Table of maximum shift of a host atom, defect formation energy and density of states near the Fermi level for point defects in crystals that contain boron

Below are 10 point defects in crystals that contain boron with their maximum shift of a host atom, defect formation energy and density of states near the Fermi level, each calculated with PBEsol using VASP.

| crystal | crystal structure | defect | max. shift of a host atom (Å) | defect formation energy (eV) | DOS within 0.4 eV of the Fermi level (states/eV per atom) |
|---|---|---|---|---|---|
| InBSbN | R3m | N vacancy, cell of 27 atoms | 0.73 | 1.3 | 0.15 |
| MoB4 | Immm | B interstitial, cell of 26 atoms | 0.79 | 2.8 | 0.16 |
| Al2InBSb4 | Pmm2 | Sb-on-Al antisite, cell of 32 atoms | 0.66 | 1.7 | 0.16 |
| CsB3C5 | Amm2 | B vacancy (next to 2 B and 1 C), cell of 35 atoms | 0.16 | 2.2 | 0.16 |
| InBP2 | R3m | In vacancy, cell of 27 atoms | 0.61 | −0.3 | 0.17 |
| ReB2 | P6_3/mmc | O interstitial, cell of 25 atoms | 0.48 | 3.4 | 0.19 |
| LaCo2B2 | I4/mmm | O interstitial, cell of 26 atoms | 0.25 | −4.0 | 0.39 |
| MoB | Cmcm | B vacancy, cell of 27 atoms | 0.03 | 0.1 | 0.43 |
| MnB2 | P6/mmm | N interstitial, cell of 25 atoms | 0.25 | 4.9 | 0.45 |
| FeCo2NiB4 | Amm2 | B vacancy (next to 2 B, 4 Co and 3 Ni), cell of 23 atoms | 0.05 | 1.1 | 0.67 |

Maximum shift of a host atom and density of states near the Fermi level mostly move in opposite directions here. Compare the O interstitial in ReB2 and the B vacancy in CsB3C5: the maximum shift of a host atom is 0.48 Å against 0.16 Å, the density of states near the Fermi level 0.19 states/eV per atom against 0.16 states/eV per atom, so the O interstitial in ReB2 combines a larger maximum shift of a host atom with a density of states near the Fermi level that is higher. The maximum shift of a host atom is largest for the B interstitial in MoB4 (0.79 Å) and smallest for the B vacancy in MoB (0.03 Å). Each defect is neutral, and its energy assumes that atoms are exchanged with the pure elements.